Crystals of space group C2 that contain oxygen: lattice parameter c, volume per atom and density

For 7 crystals of space group C2 that contain oxygen, the table gives the lattice parameter c, volume per atom and density as calculated with AM05 in SIESTA 5.4.2.

```
crystal       c (Å)  volume per atom (Å³)  density (g/cm³)
V2ZnCdO7     4.9468                 13.12             4.51
V2MnCdO7     4.9497                 13.02             4.42
KNa2Ti2AgO6  5.3431                 14.09             3.78
YHf2InO7     5.4976                 15.61             6.51
Si2SnO6      5.6588                 13.87             3.60
Ti2SnO6      6.1968                 18.87             3.03
AgAsO2       6.7755                 16.65             5.35
```

The table shows a tendency for lattice parameter c and volume per atom to rise together. The tendency does not hold for V2MnCdO7 and V2ZnCdO7. With 4.9497 Å against 4.9468 Å, V2MnCdO7 has the larger lattice parameter c, yet its volume per atom (13.02 Å³) is smaller than that of V2ZnCdO7 (13.12 Å³). Of all crystals in the table, AgAsO2 has the largest lattice parameter c (6.7755 Å) and V2ZnCdO7 the smallest (4.9468 Å).